Change in volume per atom, density of states near the Fermi level and distance to the site's neighbours of point defects in crystals that contain palladium

We start with a table of 6 point defects in crystals that contain palladium. Its columns show the change in volume per atom, density of states near the Fermi level and distance to the site's neighbours, each calculated with the unnamed plane-wave code at the HSEsol level.

| crystal | crystal structure | defect | change in volume (%) | DOS within 0.4 eV of the Fermi level (states/eV per atom) | mean distance to neighbours (Å) |
|---|---|---|---|---|---|
| Cu2AuPd6Sn3 | Pmmm | 25% Ga | 1.345 | 0.32 | 2.798 |
| Cu3Pd | Cu3Au type | 16.7% Au | 6.085 | 0.21 | 2.646 |
| Pd2Si | P-62m | Ni-doped, cell of 27 atoms | −1.226 | 0.17 | 2.308 |
| TaPd3 | I4/mmm | Ag-doped, cell of 36 atoms | 0.389 | 0.27 | 2.774 |
| Pd | fcc | As-doped, cell of 27 atoms | −0.019 | 1.15 | 2.708 |
| ScInPdPt | F-43m | Tl-doped, cell of 32 atoms | 0.316 | 0.37 | 2.854 |

The density of states near the Fermi level ranges from 0.17 states/eV per atom for Ni-doped Pd2Si up to 1.15 states/eV per atom for As-doped Pd. Broadly speaking, where the distance to the site's neighbours is larger, the density of states near the Fermi level is higher as well. Not every pair follows this. The density of states near the Fermi level of Cu2AuPd6Sn3 with 25% Ga (0.32 states/eV per atom) is lower than that of As-doped Pd (1.15 states/eV per atom), even though Cu2AuPd6Sn3 with 25% Ga has a larger distance to the site's neighbours, 2.798 Å against 2.708 Å.